Using UPET with PET-OMAD-S, we computed the Young's modulus and transverse speed of sound of 15 crystals of space group Pmn2_1. The table gives the values.

```
crystal,Young's modulus (GPa),transverse speed of sound (km/s)
Mg2ZnCdHg2Te6,34,1.5
GePb2C,63,1.7
InPd2Ge,102,2.0
Pt2SiSn,141,2.0
ZnCu2PbS4,60,2.0
In2AsP,71,2.3
Li3BiO4,72,2.3
Si2Ge3Sn,90,2.8
Ge7C,109,2.8
Ga2AsP,102,2.9
MgCdW2O6,224,3.0
WMoC,354,3.2
Al2AsP,99,3.6
InAlN2,212,3.9
GaAlN2,270,4.7
```

The transverse speed of sound ranged from 1.5 km/s for Mg2ZnCdHg2Te6 to 4.7 km/s for GaAlN2. As a tendency, a higher Young's modulus went with a higher transverse speed of sound in this table. Comparing Pt2SiSn with Si2Ge3Sn gave an exception. Pt2SiSn had a higher Young's modulus, 141 GPa against 90 GPa, and still a transverse speed of sound that was lower, 2.0 km/s against 2.8 km/s. We saw the same kind of deviation for Ge7C and Al2AsP. Here Ge7C showed the higher Young's modulus (109 GPa, compared with 99 GPa for Al2AsP), but the transverse speed of sound computed for Ge7C, 2.8 km/s, was lower than the 3.6 km/s computed for Al2AsP. Taking only the 3 crystals that contain aluminium gave a mean transverse speed of sound of 4.1 km/s. The other crystals averaged 2.4 km/s. Along Al2AsP 3.6 km/s, Ga2AsP 2.9 km/s, In2AsP 2.3 km/s, with one element stepping down its group, each step lowered the transverse speed of sound. Some of these crystals exist only on paper, and calculations of this kind do not tell whether they can be made.